Listed below are the ionisation energy, minimum direct gap and electron affinity of 8 films with (110) faces, as calculated in SIESTA with PBE. Structural relaxation had been carried out beforehand with PBEsol, and the resulting structures were used without further change.

<table>
<tr><th>crystal</th><th>crystal structure</th><th>film</th><th>ionisation energy (eV)</th><th>minimum direct gap (eV)</th><th>electron affinity (eV)</th></tr>
<tr><td>InN(110)</td><td>zinc blende</td><td>7.0 Å</td><td>5.136</td><td>0.789</td><td>4.4</td></tr>
<tr><td>AlSb(110)</td><td>zinc blende</td><td>15.2 Å</td><td>4.652</td><td>1.250</td><td>4.1</td></tr>
<tr><td>Cs2NiF6(110)</td><td>Fm-3m</td><td>12.5 Å</td><td>7.170</td><td>1.381</td><td>5.8</td></tr>
<tr><td>SiGe(110)</td><td>zinc blende</td><td>5.9 Å, H-capped</td><td>4.668</td><td>1.623</td><td>3.0</td></tr>
<tr><td>GaN(110)</td><td>zinc blende</td><td>11.1 Å</td><td>5.628</td><td>1.676</td><td>4.0</td></tr>
<tr><td>Li4PC2N3(110)</td><td>Amm2</td><td>8.0 Å</td><td>4.828</td><td>3.104</td><td>1.7</td></tr>
<tr><td>Na3Li3I2Cl4(110)</td><td>P2/m</td><td>6.9 Å</td><td>5.926</td><td>4.337</td><td>1.6</td></tr>
<tr><td>MgZnHF3(110)</td><td>Cmcm</td><td>4.5 Å</td><td>7.893</td><td>6.323</td><td>1.6</td></tr>
</table>

As a general tendency, rather than a rule, the crystals with a larger electron affinity are those with a smaller minimum direct gap. Cs2NiF6(110) departs from this tendency: its electron affinity is larger than that of InN(110) (5.8 eV against 4.4 eV), yet its minimum direct gap is larger (1.381 eV against 0.789 eV).